Computed minimum direct gap and formation energy for crystals of space group C2/c

Below are 10 crystals of space group C2/c with their minimum direct gap and formation energy. All values were calculated with r2SCAN in the unnamed plane-wave code.

```
crystal    minimum direct gap (eV)  formation energy (eV/atom)
LiNbO3                       4.131                      -2.744
ScAlGaN3                     2.695                      -1.197
KAgSiO3                      2.112                      -1.945
NaMgAlSe3                    1.925                      -1.072
AgBiO2                       1.843                      -0.774
BaTiS4                       1.754                      -1.554
LaBiO4                       1.503                      -2.156
Sr3Si2As4                    1.249                      -1.011
Ta2Se5                       0.303                      -0.660
Ge3TeSe2                     0.247                      -0.072
```

Of all the crystals here, Ge3TeSe2 has the highest formation energy (-0.072 eV/atom) and LiNbO3 the lowest (-2.744 eV/atom). Broadly, the larger the minimum direct gap, the lower the formation energy, though the rule is not strict.

ScAlGaN3 goes against this: its minimum direct gap is larger than that of LaBiO4 (2.695 eV against 1.503 eV), yet its formation energy is higher (-1.197 eV/atom against -2.156 eV/atom). NaMgAlSe3 is another exception: its minimum direct gap is larger than that of BaTiS4 (1.925 eV against 1.754 eV), yet its formation energy is higher (-1.072 eV/atom against -1.554 eV/atom). The mean formation energy is -0.601 eV/atom for the 3 crystals that contain selenium and -1.626 eV/atom for all the others.